The table below lists defect formation energy and maximum shift of a host atom for 18 point defects in crystals that contain scandium, calculated with SevenNet-l3i5+D3(BJ) in SevenNet.

| crystal | crystal structure | defect | defect formation energy (eV) | max. shift of a host atom (Å) |
|---|---|---|---|---|
| ScInN2 | P4/mmm | N vacancy (next to 4 In and 2 Sc), cell of 31 atoms | 1.6 | 0.140 |
| ScGa3O6 | Cm | O vacancy (next to 3 Ga), cell of 29 atoms | 4.5 | 0.355 |
| YScInN3 | Pmmm | In vacancy (site 2 of 2), cell of 23 atoms | 4.9 | 0.139 |
| ScInO3 | P6_3/mmc | O vacancy (3-fold site), cell of 29 atoms | 6.5 | 0.051 |
| LaSc2GaO6 | R3 | H interstitial, cell of 41 atoms | 1.0 | 0.219 |
| ScZnInO4 | R3m | F interstitial, cell of 29 atoms | −1.8 | 0.253 |
| ScSb3Te4Se2 | Pm | Te vacancy (site 2 of 4), cell of 29 atoms | 1.5 | 0.447 |
| YSc4InN6 | C2 | F interstitial, cell of 37 atoms | −0.3 | 0.309 |
| YSc2In2N5 | R-3m | N vacancy (next to 6 Sc), cell of 29 atoms | 4.2 | 0.151 |
| Sc3GaN4 | P-43m | F interstitial, cell of 33 atoms | −2.2 | 0.230 |
| ScGaInN3 | Imm2 | Sc vacancy, −2.4% biaxial strain in the (001) plane, cell of 29 atoms | 9.4 | 0.126 |
| YSc3In2N6 | Pmm2 | Sc-on-In antisite (site 2 of 2), cell of 24 atoms | −4.6 | 0.046 |
| Sc2AlGaO6 | R3 | Sc vacancy (site 2 of 2), cell of 39 atoms | 11.8 | 0.228 |
| Sc3Al2GaN6 | R3 | Ga-on-Sc antisite, cell of 24 atoms | 2.2 | 0.131 |
| Sc2AlInN4 | R-3m | Sc-on-In antisite, cell of 32 atoms | −4.7 | 0.036 |
| Sc2Ga2SiO8 | C2/m | Li interstitial, cell of 40 atoms | −1.9 | 0.647 |
| ScNbPb2O6 | Amm2 | O vacancy (next to 1 Nb), cell of 29 atoms | 4.7 | 0.608 |
| Y3Sc4InN8 | Pmmm | Y-on-Sc antisite, cell of 32 atoms | 0.3 | 0.083 |

Knowing maximum shift of a host atom gives no clear indication of defect formation energy for these crystals. Defect formation energy is highest for the Sc vacancy in Sc2AlGaO6 (11.8 eV) and lowest for the Sc-on-In antisite in Sc2AlInN4 (−4.7 eV). The F interstitial in Sc3GaN4 (maximum shift of a host atom 0.230 Å, defect formation energy −2.2 eV) and the Sc vacancy in Sc2AlGaO6 (maximum shift of a host atom 0.228 Å, defect formation energy 11.8 eV) match closely in maximum shift of a host atom but not in defect formation energy.

Energies are for neutral defects, referenced to the pure elements as the source and sink of atoms.